Below you'll find elastic constant C12, elastic constant C13 and formation energy for 14 crystals that contain phosphorus. These are calculated values. I used UPET with PET-MAD-S 1.6.

| crystal | structure | C12 (GPa) | C13 (GPa) | formation energy (eV/atom) |
|---|---|---|---|---|
| Ga2In2P3F3 | R3 | 44.96 | 20 | -0.999 |
| TaNbMoP3 | P3m1 | 92.06 | 122 | -0.918 |
| Mg3P2 | P-3m1 | 51.39 | 31 | -0.787 |
| GaAlP2 | R3m | 47.21 | 38 | -0.630 |
| Al3In2AsP4 | R3m | 46.12 | 37 | -0.551 |
| Al2Ga3InP3N3 | P31m | 69.84 | 64 | -0.545 |
| Ga7As3P4 | R3 | 41.19 | 32 | -0.481 |
| Ga3P2N | P3m1 | 63.97 | 50 | -0.338 |
| Ga2InSbP2 | P3m1 | 36.11 | 36 | -0.262 |
| AlB2AsP2 | P3m1 | 38.78 | 46 | -0.253 |
| AlB4As2P3 | R3m | 42.63 | 45 | -0.232 |
| Mg2Pb2As3P | R3m | 37.41 | 24 | -0.231 |
| Ag4PbP10 | R3m | 33.68 | 39 | -0.082 |
| Cu2GeSbP | P4mm | 43.87 | 33 | 0.162 |

Formation energy and elastic constant C12 tend to go opposite ways. Where the formation energy is higher, the elastic constant C12 is usually lower. The trend breaks for Al2Ga3InP3N3 and Ga2In2P3F3. Their formation energies are -0.545 eV/atom and -0.999 eV/atom, their elastic constants C12 69.84 GPa and 44.96 GPa. So Al2Ga3InP3N3 has the higher formation energy but a higher elastic constant C12. Cu2GeSbP has the highest formation energy, at 0.162 eV/atom. Ga2In2P3F3 has the lowest, at -0.999 eV/atom. For Al2Ga3InP3N3 the formation energy is -0.545 eV/atom, for Al3In2AsP4 it is -0.551 eV/atom, so nearly the same. The elastic constant C12 is 69.84 GPa for Al2Ga3InP3N3 but 46.12 GPa for Al3In2AsP4.